Crystals that contain silver: density, formation energy and mean nearest-neighbour distance

Calculated density, formation energy and mean nearest-neighbour distance are tabulated for 10 crystals that contain silver. Calculations were done with PET-OMat-S in UPET.

```
crystal             density (g/cm³)  formation energy (eV/atom)  mean nearest-neighbour distance (Å)
Ta2AlAg (Pmmm)               11.946                       0.035                                2.775
CoCuAg2 (Heusler)             9.529                       0.359                                2.675
CdNi2Ag2Ge (P-6m2)            9.311                       0.062                                2.606
CuAgSb2 (P-3m1)               7.772                       0.056                                2.748
AgSbSe2 (R-3m)                6.655                      −0.179                                2.880
Al4AgAu (Cccm)                6.424                      −0.088                                2.683
AlAgTe2 (P-42_1m)             6.172                      −0.189                                2.794
Al5Cu4Ag (Cm)                 5.590                      −0.155                                2.493
AgSbS2 (C2/c)                 4.968                      −0.204                                2.479
NaAgB2S4 (I422)               3.526                      −0.414                                2.130
```

Where the formation energy is higher, the density is usually higher as well. The trend is not followed by CdNi2Ag2Ge and Ta2AlAg. The formation energy of CdNi2Ag2Ge is higher (0.062 eV/atom, against 0.035 eV/atom for Ta2AlAg), while the density of CdNi2Ag2Ge, at 9.311 g/cm³, is lower than the 11.946 g/cm³ of Ta2AlAg. Of all entries, Ta2AlAg has the highest density (11.946 g/cm³) and NaAgB2S4 the lowest (3.526 g/cm³).